# Maximum gap near the Fermi level and change in volume per atom across point defects in crystals that contain titanium

Below are maximum gap near the Fermi level and change in volume per atom of 6 point defects in crystals that contain titanium. The values come from HISS calculations run in the unnamed code.

```json
[
  {"crystal": "SrTiO3", "crystal structure": "I4/mcm", "defect": "Y-doped, cell of 40 atoms", "max. gap near the Fermi level (eV)": 4.212, "change in volume (%)": -0.69},
  {"crystal": "TiO2", "crystal structure": "I4_1/amd", "defect": "25% Pd", "max. gap near the Fermi level (eV)": 3.627, "change in volume (%)": 0.41},
  {"crystal": "TiZnO3", "crystal structure": "R-3", "defect": "12.5% Cd", "max. gap near the Fermi level (eV)": 5.646, "change in volume (%)": 1.81},
  {"crystal": "Sr2TiO4", "crystal structure": "I4/mmm", "defect": "2.78% Se", "max. gap near the Fermi level (eV)": 3.631, "change in volume (%)": 2.45},
  {"crystal": "TiFe4Si3", "crystal structure": "P4/mmm", "defect": "Sn-doped, cell of 32 atoms", "max. gap near the Fermi level (eV)": 1.620, "change in volume (%)": 2.76},
  {"crystal": "CaTiGeO5", "crystal structure": "C2/c", "defect": "P-doped, cell of 32 atoms", "max. gap near the Fermi level (eV)": 2.515, "change in volume (%)": 4.35}
]
```

Crystals with a larger change in volume per atom mostly have a smaller maximum gap near the Fermi level. TiZnO3 with 12.5% Cd and Y-doped SrTiO3 go against this tendency. TiZnO3 with 12.5% Cd has the larger change in volume per atom (1.81 % against −0.69 %), yet its maximum gap near the Fermi level is larger: 5.646 eV against 4.212 eV. Change in volume per atom is largest for P-doped CaTiGeO5, at 4.35 %, and smallest for Y-doped SrTiO3, at −0.69 %.